# Fermi velocity and density of states near the Fermi level of crystals of the CsCl type

16 crystals of the CsCl type. Columns: Fermi velocity and density of states near the Fermi level. Values calculated with r2SCAN+rVV10, run in VASP 6.6.1. Before the runs, all structures had been relaxed with PBEsol. The mean atomic mass needs no calculation and is given from the formula.

```
crystal  mean Fermi velocity (×10⁵ m/s)  mean atomic mass (u)  DOS within 0.2 eV of the Fermi level (states/eV per atom)
GaCu                              10.74                    67                                                        0.3
AlCu                               9.11                    45                                                        0.3
CuAu                              13.11                   130                                                        0.3
CoGe                               7.83                    66                                                        0.2
FeCo                               6.27                    57                                                        0.4
TiCo                               4.36                    53                                                        0.6
HfCo                               5.92                   119                                                        0.4
AlCo                               3.28                    43                                                        0.4
ZnCu                              14.06                    64                                                        0.2
MnFe                               3.86                    55                                                        1.0
FeNi                               3.25                    57                                                        1.2
NiRu                               4.79                    80                                                        1.0
AlNi                               7.53                    43                                                        0.4
YNi                                6.95                    74                                                        0.6
MgNi                               4.11                    41                                                        0.6
AlRu                               5.83                    64                                                        0.8
```

ZnCu has the highest Fermi velocity in the table, 14.06 ×10⁵ m/s. FeNi has the lowest, 3.25 ×10⁵ m/s. Where the density of states near the Fermi level is higher, the Fermi velocity is mostly lower. Exception: AlRu has the higher density of states near the Fermi level (0.8 states/eV per atom vs 0.4 states/eV per atom for AlCo), but its Fermi velocity is higher (5.83 ×10⁵ m/s vs 3.28 ×10⁵ m/s). Mean Fermi velocity: 11.75 ×10⁵ m/s for the 4 crystals that contain copper, 5.33 ×10⁵ m/s for the others.